Volume per atom and refractive index for a set of crystals that contain chlorine

Using the unnamed code at the r2SCAN level, we obtained the volume per atom and refractive index of 14 crystals that contain chlorine, as listed below.

```
crystal        structure  volume per atom (Å³)  long-wavelength refractive index
CsKAgSbCl6         F-43m                 30.22                               2.0
Ac4Br3ClO4          I4mm                 23.05                               2.0
Ag2BrCl            P-4m2                 28.58                               1.9
AgCl         zinc blende                 26.83                               1.9
Li4Br3Cl           Pm-3m                 19.66                               1.8
K4I3Cl             Im-3m                 36.82                               1.7
Cs4TiGeCl12         R-3m                 30.70                               1.7
Ca4Cl5F3              Pm                 19.62                               1.7
LiCl           rock salt                 16.70                               1.7
Cs2ZrCl6           Fm-3m                 32.24                               1.7
K3I2Cl             P-3m1                 39.70                               1.6
SrCl2               Pnnm                 32.91                               1.6
Cs2PtClF5           I4mm                 22.06                               1.6
Li4ClF3            Pm-3m                 10.55                               1.5
```

Within this set, the volume per atom shows no evident dependence on the refractive index. Of all entries, K3I2Cl has the largest volume per atom (39.70 Å³) and Li4ClF3 the smallest (10.55 Å³). Of the crystals in the table, 3 contain lithium. Their mean volume per atom is 15.64 Å³, whereas that of the others is 29.34 Å³.